Values of density, lattice parameter a and density of states near the Fermi level for 8 crystals of space group P3m1 that contain carbon are given below. They were computed with VASP 6.6.1 using rev-vdW-DF2.

```
crystal	density (g/cm³)	a (Å)	DOS within 0.2 eV of the Fermi level (states/eV per atom)
Hf2Ge2SnC	8.2	3.272	0.512
GePbSeC	7.7	3.257	0.346
V2Ge2SnC	6.1	3.031	0.750
Si3Sn2Pb2C3	6.8	3.242	0.323
Si4Ge2PbC3	5.4	3.171	0.152
Si4Ge2SnC3	4.6	3.138	0.220
Si2Sn3C3	5.6	3.215	0.189
SnC	6.5	3.142	0.230
```

Of all entries, Hf2Ge2SnC has the largest lattice parameter a, at 3.272 Å, and V2Ge2SnC the smallest, at 3.031 Å. Crystals with a higher density tend to have a larger lattice parameter a. V2Ge2SnC departs from the tendency relative to Si4Ge2PbC3: density 6.1 g/cm³ against 5.4 g/cm³, lattice parameter a 3.031 Å against 3.171 Å. Its lattice parameter a is thus smaller although its density is higher.